What follows is a table of 8 crystals of space group P4/mmm that contain nitrogen, each given with its mean nearest-neighbour distance and refractive index at 589 nm. None of these figures was measured: they come from calculations with r2SCAN, carried out in VASP 6.6.1.

```
crystal,mean nearest-neighbour distance (Å),refractive index at 589 nm
CsCd4AsN2,2.5654,3.192
LuY2AlN,2.5461,3.535
CaMg2BiN,2.4442,3.725
CaMg2SbN,2.4201,3.455
CsMg4AsN2,2.3996,2.626
CaMg2AsN,2.3453,3.289
CsZn4AsN2,2.3236,3.373
CaMg2PN,2.3187,3.197
```

Among these crystals, CsCd4AsN2 has the largest mean nearest-neighbour distance, at 2.5654 Å, and CaMg2PN the smallest, at 2.3187 Å. In this table, the refractive index at 589 nm and the mean nearest-neighbour distance show no clear relation to each other. The sequence CaMg2PN 2.3187 Å, CaMg2AsN 2.3453 Å, CaMg2SbN 2.4201 Å, CaMg2BiN 2.4442 Å exchanges one element for the next one down its group, and the mean nearest-neighbour distance increases steadily along the way.